# Maximum shift of a host atom, outward shift of the neighbours and defect formation energy of point defects in crystals that contain indium, calculated values

For this sheet I ran PBE calculations in Quantum ESPRESSO on 15 point defects in crystals that contain indium. The table gives the resulting maximum shift of a host atom, outward shift of the neighbours and defect formation energy.

| crystal | crystal structure | defect | max. shift of a host atom (Å) | mean outward shift of neighbours (Å) | defect formation energy (eV) |
|---|---|---|---|---|---|
| In2SN | R-3m | S-on-N antisite, cell of 28 atoms | 0.23 | 0.22 | -1.024 |
| AlIn5P6 | P-4m2 | Al-on-In antisite (site 3 of 3), cell of 24 atoms | 0.16 | -0.15 | -0.724 |
| GaInS3 | R32 | Ga-on-In antisite, cell of 30 atoms | 0.13 | -0.10 | 0.131 |
| InHF2 | P4/mmm | H vacancy, cell of 31 atoms | 0.22 | 0.21 | 0.422 |
| GaInCu2O4 | P-3m1 | Cu vacancy, cell of 31 atoms | 0.09 | 0.07 | 0.971 |
| Sc2InN3 | P-3m1 | N vacancy (site 2 of 4), cell of 35 atoms | 0.06 | 0.03 | 1.213 |
| GaIn3N4 | P3m1 | N vacancy (site 3 of 4), cell of 31 atoms | 0.07 | -0.05 | 1.238 |
| AlGa2InO6 | Cm | In-on-Ga antisite (site 2 of 2), cell of 30 atoms | 0.18 | 0.15 | 1.343 |
| In3AsN2 | P6_3mc | As-on-In antisite (next to 4 N), cell of 36 atoms | 0.24 | -0.03 | 2.062 |
| In5SbP4 | R3m | P vacancy (site 1 of 4), cell of 29 atoms | 0.38 | -0.26 | 2.314 |
| In4As3P | P-43m | P vacancy, cell of 31 atoms | 0.19 | -0.19 | 2.509 |
| Sc2Al3In3N8 | Cmm2 | In-on-Al antisite (site 1 of 2), cell of 32 atoms | 0.21 | 0.20 | 2.811 |
| In2CdO4 | spinel | O vacancy, cell of 27 atoms | 0.35 | -0.08 | 3.502 |
| GaIn5N6 | P3m1 | In vacancy (site 2 of 5), cell of 35 atoms | 0.27 | 0.24 | 5.991 |
| GaInO3 | R32 | Ga vacancy, cell of 39 atoms | 0.24 | 0.19 | 8.804 |

Knowing the maximum shift of a host atom of a crystal in this table tells me little about its outward shift of the neighbours. Split into two groups, the table gives a mean outward shift of the neighbours of -0.20 Å for the 3 crystals that contain phosphorus and 0.09 Å for all others.

Each defect is neutral, and any atom added or removed is exchanged with its pure element.